**Crystals that contain selenium: band gap and Young's modulus**

For each of 11 crystals that contain selenium, the table shows the band gap and Young's modulus. These figures were computed with PBE+D3(BJ), using the unnamed code.

| crystal | structure | band gap (eV) | Young's modulus (GPa) |
|---|---|---|---|
| HgSe | P3_221 | 0.64 | 37.5 |
| RuSe2 | CdI2 type | 0.00 | 49.5 |
| HfTeSe | P3m1 | 0.00 | 57.3 |
| P2Se3 | C2/m | 0.16 | 62.5 |
| HfSeS | Cm | 0.54 | 64.6 |
| PtSnSe2S2 | P2/m | 0.29 | 67.9 |
| NbWSeS3 | P3m1 | 0.00 | 91.0 |
| TaNbW2Se4S4 | P-6m2 | 0.00 | 92.6 |
| HfSe2 | P2_1/c | 0.52 | 95.5 |
| WMoSe4 | P-6m2 | 0.79 | 103.0 |
| RuSe2 | Pa-3 | 0.24 | 247.2 |

No clear trend links the band gaps to the Young's moduli in these data.